A table of point defects in crystals that contain selenium with their maximum shift of a host atom, defect formation energy and gap between filled and empty levels

We start from a table of 8 point defects in crystals that contain selenium. The columns give the maximum shift of a host atom, defect formation energy and gap between filled and empty levels, which were obtained from PBE calculations run in Quantum ESPRESSO 7.5.

```
crystal    crystal structure                                                                     defect  max. shift of a host atom (Å)  defect formation energy (eV)  gap between filled and empty levels (eV)
La2Se2S                P-6m2                                         S-on-Se antisite, cell of 35 atoms                            0.4                         −0.15                                       1.3
Cd2SeS                 P-4m2                                         S-on-Se antisite, cell of 32 atoms                            0.1                         −0.05                                       0.7
Pb4Te2SeS               C2/m                                         S-on-Se antisite, cell of 32 atoms                            0.1                          0.08                                       0.6
Na3CaYSe4              P-43m                                        Ca-on-Na antisite, cell of 36 atoms                            0.2                          0.15                                       0.0
ZnCdSeS                 P3m1  Cd interstitial, +1% biaxial strain in the (0001) plane, cell of 37 atoms                            0.2                          2.27                                       0.5
Cd3TeSeS                P3m1                        Cd vacancy (next to 1 S and 3 Te), cell of 23 atoms                            0.3                          2.29                                       0.0
ZnSe                wurtzite                                           C interstitial, cell of 37 atoms                            1.1                          5.17                                       0.1
Mg2SeS                   R3m                        Mg vacancy (next to 3 S and 1 Se), cell of 31 atoms                            0.3                          5.58                                       0.1
```

As a rule, a higher defect formation energy tends to come with a smaller gap between filled and empty levels in this table, though not in every case. An exception appears with the C interstitial in ZnSe and the Ca-on-Na antisite in Na3CaYSe4. Although the C interstitial in ZnSe has the higher defect formation energy (5.17 eV against 0.15 eV), its gap between filled and empty levels of 0.1 eV is larger than the 0.0 eV of the Ca-on-Na antisite in Na3CaYSe4. The defect energies are for neutral defects, with atoms exchanged with the pure elements.